Computed density and minimum direct gap of crystals that contain oxygen

Calculations with r2SCAN in the unnamed plane-wave code supplied the density and minimum direct gap shown here for 10 crystals that contain oxygen.

```json
[
  {"crystal": "MgCd2O3 (P3m1)", "density (g/cm³)": 5.577, "minimum direct gap (eV)": 0.7},
  {"crystal": "AgHgAsO3 (Cc)", "density (g/cm³)": 7.906, "minimum direct gap (eV)": 1.9},
  {"crystal": "TiO2 (P4_2/mnm)", "density (g/cm³)": 4.250, "minimum direct gap (eV)": 2.2},
  {"crystal": "LaNbPb2O6 (Pmm2)", "density (g/cm³)": 7.036, "minimum direct gap (eV)": 2.4},
  {"crystal": "K2ScBO4 (F-43m)", "density (g/cm³)": 2.722, "minimum direct gap (eV)": 3.6},
  {"crystal": "Hf2N2O (Cmc2_1)", "density (g/cm³)": 6.639, "minimum direct gap (eV)": 3.8},
  {"crystal": "Ba2LaTaO6 (C2/m)", "density (g/cm³)": 7.083, "minimum direct gap (eV)": 4.2},
  {"crystal": "BaSrHf2O6 (Cmmm)", "density (g/cm³)": 7.916, "minimum direct gap (eV)": 4.4},
  {"crystal": "Zr3HfO8 (P-42m)", "density (g/cm³)": 7.137, "minimum direct gap (eV)": 4.8},
  {"crystal": "Si3GeO8 (Pmmm)", "density (g/cm³)": 4.827, "minimum direct gap (eV)": 4.9}
]
```

Among all entries, BaSrHf2O6 shows the highest density (7.916 g/cm³) and K2ScBO4 the lowest (2.722 g/cm³). Between density and minimum direct gap, the table shows no evident link. Crystals that contain hafnium, 3 in all, reach a mean density of 7.231 g/cm³. The remaining ones come to 5.629 g/cm³. Whether every one of these crystals can be made is not shown by calculations like these, and some exist only on paper.